**Point defects in crystals that contain aluminium: calculated distance to the site's neighbours and change in volume per atom**

Here I report calculated distance to the site's neighbours and change in volume per atom for 18 point defects in crystals that contain aluminium. All values come from PET-OMat-S calculations carried out in UPET.

```
crystal     crystal structure                                           defect  mean distance to neighbours (Å)  change in volume (%)
AlGa4InN6                P3m1                                           25% Fe                           1.9663                  -0.8
Nb2AlC                   R-3m                        P-doped, cell of 28 atoms                           2.3549                   2.9
ScAl3              Cu3Au type                                           25% Ti                           2.8556                  -2.4
LiZrAlPd                F-43m                       Hf-doped, cell of 32 atoms                           2.7415                  -0.2
AlGa2InSb4               Pmm2                       Cd-doped, cell of 32 atoms                           2.8063                   0.8
Al5Mo                    R-3c                        V-doped, cell of 48 atoms                           2.7787                  -0.1
ScAl5N6                  C2/m                        P-doped, cell of 36 atoms                           2.2914                   5.5
Al2PN                    P3m1   25% Sn, −2% biaxial strain in the (0001) plane                           2.6257                   5.6
Al3Sb2As                 P3m1                       Ge-doped, cell of 24 atoms                           2.6492                   0.3
Al2CuAg                  P2/m  25% Ge, +2.4% biaxial strain in the (001) plane                           2.8226                   1.0
TiAl6Co7               P4/mmm                                         8.33% Ge                           2.4671                   0.3
AlFe2BiO6                  R3                       Sn-doped, cell of 40 atoms                           2.0992                   1.6
VMnAlC                  P-6m2                                           25% Sn                           2.8580                   3.3
AlGa2InAs4              P-4m2                       Cd-doped, cell of 32 atoms                           2.6287                  -0.3
Sc2Al                P6_3/mmc                                         8.33% In                           3.1361                   0.8
Al3Ga2P5                  R3m                                         16.7% Si                           2.3013                  -0.8
Al2CuRh                P4/mmm                                           25% Fe                           2.5246                  -1.7
AlCu                     R-3m                       Pt-doped, cell of 32 atoms                           2.7159                   0.7
```

The distance to the site's neighbours ranges from 1.9663 Å for AlGa4InN6 with 25% Fe to 3.1361 Å for Sc2Al with 8.33% In. I find no clear relation between the change in volume per atom and the distance to the site's neighbours in this set.